## Minimum direct gap and volume per atom of crystals of space group P2/m

Given below are minimum direct gap and volume per atom of 9 crystals of space group P2/m, as calculated with PBEsol using Quantum ESPRESSO 7.5. It is not shown by calculations of this kind that all these crystals can be made. Some have only been described on paper.

| crystal | minimum direct gap (eV) | volume per atom (Å³) |
|---|---|---|
| La4SeSO4 | 2.8 | 19.7 |
| CsRbBi2F8 | 4.6 | 18.9 |
| InAg7O4 | 0.9 | 17.6 |
| Y6ScInN8 | 0.4 | 13.7 |
| Sc2InBN4 | 1.2 | 12.6 |
| YSc2InN4 | 0.7 | 12.3 |
| Zn2GaAgO4 | 0.9 | 11.2 |
| Cd4SiGeO8 | 0.8 | 11.2 |
| NaLi2F3 | 7.4 | 9.7 |

The minimum direct gap and the volume per atom vary independently of each other in this set, as far as can be seen. Averaged over the 4 crystals that contain indium, the minimum direct gap is 0.8 eV. Over the remaining crystals it is 3.3 eV. The largest minimum direct gap is found for NaLi2F3 (7.4 eV), the smallest for Y6ScInN8 (0.4 eV).